# Cadmium-doped crystals and their maximum atomic spin moment and change in volume per atom

So what's in the table: 8 cadmium-doped crystals, with maximum atomic spin moment and change in volume per atom for each, worked out using r2SCAN in the unnamed code.

```
crystal     crystal structure                      defect  max. spin moment of an atom (μB)  change in volume (%)
InAgO2                   R-3m  Cd-doped, cell of 28 atoms                             0.074                  0.33
NbInO4                   P2/c  Cd-doped, cell of 24 atoms                             0.153                  1.39
AlGa2In3N6                 Cm  Cd-doped, cell of 36 atoms                             0.185                  0.18
Cs2YAgF6                Fm-3m  Cd-doped, cell of 40 atoms                             0.226                  1.46
MgAl2O4                  Cmcm  Cd-doped, cell of 70 atoms                             0.282                  2.04
Si2N2O                 Cmc2_1  Cd-doped, cell of 40 atoms                             0.505                  2.40
VAg3Te4                 P-43m  Cd-doped, cell of 32 atoms                             1.021                  1.57
GaFeCo2               Heusler  Cd-doped, cell of 32 atoms                             2.984                  1.77
```

Of all the crystals listed, Cd-doped Si2N2O comes out with the largest change in volume per atom, 2.40 %, while Cd-doped AlGa2In3N6 has the smallest, 0.18 %. In most cases, a crystal with a larger change in volume per atom also has a larger maximum atomic spin moment. Cd-doped MgAl2O4 and Cd-doped VAg3Te4 don't follow the trend. The change in volume per atom of Cd-doped MgAl2O4 is 2.04 %, that of Cd-doped VAg3Te4 1.57 %, yet Cd-doped MgAl2O4 has the smaller maximum atomic spin moment: 0.282 μB against 1.021 μB. Cd-doped Si2N2O and Cd-doped GaFeCo2 don't follow it either: Cd-doped Si2N2O has the larger change in volume per atom, 2.40 % to 1.77 % for Cd-doped GaFeCo2, but a maximum atomic spin moment of 0.505 μB, which is smaller than the 2.984 μB of Cd-doped GaFeCo2.